For 15 niobium vacancies, the table gives the density of states near the Fermi level, outward shift of the neighbours, maximum shift of a host atom and defect formation energy as calculated with PBEsol in Quantum ESPRESSO.

| crystal | crystal structure | defect | DOS within 0.4 eV of the Fermi level (states/eV per atom) | mean outward shift of neighbours (Å) | max. shift of a host atom (Å) | defect formation energy (eV) |
|---|---|---|---|---|---|---|
| TiNb2Al9 | C2/m | Nb vacancy, cell of 35 atoms | 0.302 | -0.02 | 0.16 | 2.671 |
| TaNb3N4 | P-6m2 | Nb vacancy (site 1 of 2), cell of 31 atoms | 0.262 | 0.08 | 0.15 | 4.012 |
| NbGe2 | P6_222 | Nb vacancy, cell of 26 atoms | 0.366 | -0.05 | 0.13 | 2.943 |
| Nb3CN2 | P-6m2 | Nb vacancy (next to 6 N), cell of 23 atoms | 0.380 | 0.11 | 0.13 | 4.340 |
| NbVC2 | R-3m | Nb vacancy, cell of 27 atoms | 0.390 | -0.01 | 0.12 | 4.818 |
| ZrNbC2 | R-3m | Nb vacancy, cell of 27 atoms | 0.280 | 0.10 | 0.11 | 7.038 |
| Nb3Pt | Pm-3n | Nb vacancy, cell of 31 atoms | 0.987 | -0.03 | 0.10 | 2.458 |
| Nb3AlC2 | P6_3/mmc | Nb vacancy (3-fold site), cell of 47 atoms | 0.304 | -0.01 | 0.09 | 4.067 |
| TiNb2AlC2 | P3m1 | Nb vacancy (site 1 of 4), cell of 47 atoms | 0.355 | -0.03 | 0.09 | 4.165 |
| Nb2C | Pnma | Nb vacancy (site 1 of 2), cell of 23 atoms | 0.558 | 0.01 | 0.08 | 4.138 |
| Nb2PC | P6_3/mmc | Nb vacancy, cell of 31 atoms | 0.281 | -0.02 | 0.07 | 4.005 |
| TaNbC2 | P4/mmm | Nb vacancy, cell of 31 atoms | 0.327 | 0.01 | 0.07 | 4.876 |
| TaNb3C4 | Pm-3m | Nb vacancy, cell of 31 atoms | 0.339 | 0.01 | 0.06 | 5.049 |
| NbC | rock salt | Nb vacancy, cell of 53 atoms | 0.333 | 0.02 | 0.05 | 4.696 |
| TiNbB4 | P6/mmm | Nb vacancy, cell of 23 atoms | 0.175 | -0.04 | 0.04 | 3.527 |

The defect formation energy is highest for the Nb vacancy in ZrNbC2 (7.038 eV) and lowest for the Nb vacancy in Nb3Pt (2.458 eV). Where the defect formation energy is higher, the outward shift of the neighbours is mostly larger as well. One exception is the Nb vacancy in NbVC2, whose defect formation energy (4.818 eV) is higher than that of the Nb vacancy in TaNb3N4 (4.012 eV) while its outward shift of the neighbours (-0.01 Å) is smaller than that of the Nb vacancy in TaNb3N4 (0.08 Å). For the Nb vacancy in TaNb3N4 and the Nb vacancy in Nb3AlC2, the defect formation energy is almost the same (4.012 eV, 4.067 eV), while the outward shift of the neighbours differs clearly (0.08 Å, -0.01 Å). Crystals that contain carbon (10 in the table) average 4.719 eV in defect formation energy, the others 3.122 eV.